This section collects band gaps for 12 crystals of space group R3m that contain selenium. The values are results of PBEsol calculations carried out with GPAW. Before these calculations, all structures were relaxed with PBE. Unlike the other columns, the mean atomic mass is taken from the formula and not from the calculations.

```
crystal,mean atomic mass (u),band gap (eV)
RbK3SeS4,45.6,1.319
Zn2SeS,60.4,1.223
NaBiSeS,85.8,1.167
VCu3SeS3,52.1,0.883
Sc2SeC,45.2,0.714
MgCd4Se5,86.9,0.609
ZnCdSe2,83.9,0.483
MgSnSeS,63.5,0.419
MgHgSe2,95.7,0.210
InAuSeS,105.7,0.000
HgPbSeS,129.7,0.000
Li4GaTl3Se8,83.9,0.000
```

The band gap and the mean atomic mass tend to move in opposite directions: a larger band gap usually comes with a lower mean atomic mass. Against this trend, Zn2SeS has a larger band gap than Sc2SeC (1.223 eV versus 0.714 eV), and still the mean atomic mass of Zn2SeS is higher: 60.4 u against 45.2 u. A further exception appears for NaBiSeS and MgSnSeS. Here NaBiSeS has a larger band gap, 1.167 eV compared with 0.419 eV, but a mean atomic mass that is higher, 85.8 u compared with 63.5 u. Not every crystal considered here is necessarily one that can be made. The calculations do not decide this, and some of the structures exist only on paper.